## Lattice parameter a, band gap and density for a set of crystals with the half-Heusler structure that contain tin

For this exercise I calculated the lattice parameter a, band gap and density of 8 crystals with the half-Heusler structure that contain tin with PBE, running Quantum ESPRESSO 7.5, and collected the results in the table below.

\begin{tabular}{lrrr}
\hline
crystal & a (Å) & band gap (eV) & density (g/cm³) \\
\hline
NbCoSn & 5.9647 & 1.0 & 8.5 \\
HfNiSn & 6.1260 & 0.4 & 10.3 \\
TiPtSn & 6.2251 & 0.8 & 10.0 \\
HfPtSn & 6.3863 & 0.9 & 12.6 \\
ZrPtSn & 6.4129 & 1.0 & 10.2 \\
ScAuSn & 6.5094 & 0.1 & 8.7 \\
LuAuSn & 6.6387 & 0.0 & 11.1 \\
ScInSn & 6.9253 & 0.0 & 5.6 \\
\hline
\end{tabular}

No crystal in the table has a lattice parameter a above that of ScInSn (6.9253 Å) or below that of NbCoSn (5.9647 Å). I see a tendency for lattice parameter a and band gap to move in opposite directions, with some exceptions. Compare ZrPtSn with HfNiSn: with lattice parameter a values of 6.4129 Å and 6.1260 Å, the lattice parameter a of ZrPtSn is larger. Its band gap, however, is larger, at 1.0 eV against 0.4 eV. The series TiPtSn 6.2251 Å, ZrPtSn 6.4129 Å, HfPtSn 6.3863 Å replaces one element by the next ones down its group. The lattice parameter a does not rise or fall consistently along it. As is usual for PBE, the calculated band gaps tend to be smaller than the measured ones.